**Table of density, formation energy and mean nearest-neighbour distance for crystals that contain antimony**

This table collects calculated density, formation energy and mean nearest-neighbour distance for 11 crystals that contain antimony, obtained with PBE+D3(BJ) in CP2K 2026.2.

| crystal | structure | density (g/cm³) | formation energy (eV/atom) | mean nearest-neighbour distance (Å) |
|---|---|---|---|---|
| Ga3SbP4 | R3m | 4.19 | −0.15 | 2.397 |
| AlIn2SbP2 | P3m1 | 4.57 | −0.17 | 2.513 |
| Al3In2SbAs4 | Cm | 4.66 | −0.25 | 2.517 |
| In3SbP2 | C222_1 | 5.10 | −0.12 | 2.610 |
| GaIn4Sb3As2 | Cm | 5.52 | −0.11 | 2.645 |
| Bi2Sb2Te3S3 | C2/m | 6.54 | −0.26 | 2.838 |
| GaSb | Cmcm | 6.81 | −0.01 | 2.854 |
| BaMg2Sb2 | P-3m1 | 4.43 | −0.74 | 3.016 |
| LaSb2 | Cmce | 7.03 | −0.90 | 3.070 |
| In4Bi3Sb | Pmma | 8.55 | 0.00 | 3.088 |
| La5Sb3 | P6_3/mcm | 6.82 | −1.04 | 3.240 |

The mean nearest-neighbour distance ranges from 2.397 Å for Ga3SbP4 to 3.240 Å for La5Sb3. Most crystals with a larger mean nearest-neighbour distance also show a higher density, although the pattern is not strict. The tendency does not hold for BaMg2Sb2 and In3SbP2. With 3.016 Å against 2.610 Å, BaMg2Sb2 leads in mean nearest-neighbour distance, while its density of 4.43 g/cm³ is lower than the 5.10 g/cm³ of In3SbP2.